**Calculated effective hole mass, Debye temperature and effective electron mass of crystals that contain chlorine**

Calculations with r2SCAN in GPAW supply the effective hole mass, Debye temperature and effective electron mass of 8 crystals that contain chlorine, and these values make up the table below.

\begin{tabular}{lrrrr}
\hline
crystal & structure & hole mass (mₑ) & elastic Debye temperature (K) & electron mass (mₑ) \\
\hline
LiCl & rock salt & 1.2 & 444.3 & 0.5 \\
SrCl2 & fluorite & 1.1 & 242.4 & 0.4 \\
Li4BrCl3 & Pm-3m & 1.1 & 381.4 & 0.4 \\
CsPbCl3 & cubic perovskite & 0.2 & 162.4 & 0.3 \\
Li4Br3Cl & Pm-3m & 1.0 & 306.2 & 0.4 \\
CsGeCl3 & cubic perovskite & 0.1 & 240.1 & 0.2 \\
CuCl & zinc blende & 1.0 & 179.4 & 0.3 \\
KPbCl3 & cubic perovskite & 0.2 & 168.7 & 0.3 \\
\hline
\end{tabular}

The Debye temperature ranges from 162.4 K for CsPbCl3 to 444.3 K for LiCl. On the whole, crystals with a larger effective electron mass also have a higher Debye temperature. One exception is CsPbCl3. Its effective electron mass of 0.3 mₑ exceeds the 0.2 mₑ of CsGeCl3, while its Debye temperature, at 162.4 K, is lower than that of CsGeCl3, at 240.1 K. For the 3 crystals that contain lithium, the mean Debye temperature amounts to 377.3 K, compared with 198.6 K for the remainder of the table.